## Crystals that contain arsenic: maximum zone-centre phonon frequency without LO shift, density and minimum optical phonon frequency

Here are 9 crystals that contain arsenic. The columns show maximum zone-centre phonon frequency without LO shift, density and minimum optical phonon frequency. These are calculated values. The method is PBE+D3(BJ), and the program is VASP.

| crystal | max. phonon at Γ, no LO shift (cm⁻¹) | density (g/cm³) | min. optical phonon at Γ (cm⁻¹) |
|---|---|---|---|
| Al2AsP (P-4m2) | 421.1 | 3.1 | 114.7 |
| NaAsNF (R3m) | 559.6 | 4.2 | 104.0 |
| GaAs (NiAs type) | 161.9 | 6.3 | 95.0 |
| ScAsTe2Se (R3m) | 254.7 | 5.9 | 49.6 |
| Ga2SbAs (P3m1) | 250.5 | 5.4 | 39.4 |
| Zn2AsI (P3m1) | 260.2 | 5.1 | 32.0 |
| Cd2AsCl (R3m) | 196.4 | 4.8 | 26.8 |
| SiAsCl (Ima2) | 499.9 | 2.9 | −62.5 |
| Al2B2As3P (P-6m2) | 818.9 | 4.0 | −349.6 |

Among these crystals, GaAs has the highest density. SiAsCl has the lowest one. Compare the density with the maximum zone-centre phonon frequency without LO shift. Crystals with a higher density mostly have a lower maximum zone-centre phonon frequency without LO shift. This is a tendency, not a rule. An exception is NaAsNF compared with Al2AsP. Its density is higher: 4.2 g/cm³ versus 3.1 g/cm³. Its maximum zone-centre phonon frequency without LO shift is higher: 559.6 cm⁻¹ versus 421.1 cm⁻¹.

This table has a convention worth knowing. Imaginary frequencies appear as negative values. When one shows up, the structure is not stable in this form.